Listed are 6 films that contain sodium with their ionisation energy, surface energy, electron affinity and mean nearest-neighbour distance, as calculated with r2SCAN in GPAW 26.7.0.

```
crystal	crystal structure	film	ionisation energy (eV)	surface energy (J/m²)	electron affinity (eV)	mean nearest-neighbour distance (Å)
CsNa2Bi(110)	Heusler	8.6 Å	2.823	0.31	2.8	3.4108
NaI(110)	rock salt	6.8 Å	5.686	0.26	2.0	3.1724
NaAlGe(100)	P4/nmm	8.3 Å	3.294	0.64	3.1	2.7252
Na4SeS(101)	P4/mmm	11.5 Å	4.154	0.28	1.4	2.8393
NaBiF6(001)	Fm-3m	4.3 Å	10.265	0.11	5.9	2.0303
Na3Bi(0001)	P6_3/mmc	19.2 Å	2.860	0.28	2.4	3.1572
```

NaAlGe(100) has the highest surface energy in the table, 0.64 J/m². The lowest surface energy, 0.11 J/m², belongs to NaBiF6(001). In most cases, the surface energy decreases as the ionisation energy increases. An exception: the ionisation energy of NaAlGe(100) is higher than that of CsNa2Bi(110) (3.294 eV against 2.823 eV), whereas its surface energy is higher (0.64 J/m² against 0.31 J/m²). Separating the 3 crystals that contain bismuth gives a mean surface energy of 0.23 J/m² for them and 0.39 J/m² for the rest.